This section reports calculated values of the change in volume per atom and distance to the site's neighbours for 9 point defects in crystals that contain tantalum. All calculations were carried out in VASP at the PBEsol level.

| crystal | crystal structure | defect | change in volume (%) | mean distance to neighbours (Å) |
|---|---|---|---|---|
| TaNbC | P3m1 | W-doped, cell of 27 atoms | -0.682 | 2.141 |
| Hf3Ta3BC5 | Cm | 16.7% Ti | -0.538 | 2.233 |
| TaNbCN | P3m1 | 25% P | 5.707 | 2.353 |
| TaBiSN2 | P-6m2 | 25% Pb | 0.341 | 2.371 |
| TaNb2CN2 | P3m1 | Bi-doped, cell of 24 atoms | 3.660 | 2.432 |
| Ta3NbC3 | R3m | 16.7% Sn | 6.190 | 2.633 |
| TiTaCoRu | P4mm | 25% Ni | 0.107 | 2.804 |
| TaNb2Ru2W | P4mm | Bi-doped, cell of 24 atoms | 1.398 | 2.823 |
| TaNbCr4 | F-43m | V-doped, cell of 24 atoms | -1.135 | 2.844 |

The crystals Ta3NbC3 with 16.7% Sn and V-doped TaNbCr4 mark the two ends of the range in change in volume per atom, with 6.190 % and -1.135 %, respectively. Within this set, the distance to the site's neighbours shows no evident dependence on the change in volume per atom. The 5 crystals that contain carbon have a mean change in volume per atom of 2.867 %, compared with 0.178 % for the remaining ones.